### Lattice parameter a, shear modulus and Debye temperature of crystals with the fcc structure

The table below lists the lattice parameter a, shear modulus and Debye temperature of 17 crystals with the fcc structure. All values were calculated with CHGNet 0.3.0 in the chgnet package.

```
crystal   a (Å)  shear modulus (GPa)  elastic Debye temperature (K)
Y        5.0879                    8                            145
Ac       5.6649                    4                             68
Co       3.5046                   46                            339
Ir       3.8765                   76                            257
Zr       4.5415                    8                            136
Hf       4.4740                   10                            106
Rh       3.8468                   56                            300
Al       4.0433                    9                            247
Pt       3.9765                   27                            156
Cu       3.6169                   31                            277
Ti       4.1162                    6                            151
Ru       3.8230                   44                            268
Sc       4.6200                   11                            223
Ni       3.5034                   69                            418
Au       4.1717                    8                             85
Pd       3.9531                   31                            222
Ag       4.1590                   17                            167
```

At the top end, the shear modulus of Ir was 76 GPa. At the bottom end was Ac, with a shear modulus of 4 GPa. Crystals with a higher Debye temperature tended to have a higher shear modulus as well. This did not hold for Al and Pt. The Debye temperature of Al was higher, 247 K against 156 K, yet its shear modulus was lower, 9 GPa against 27 GPa.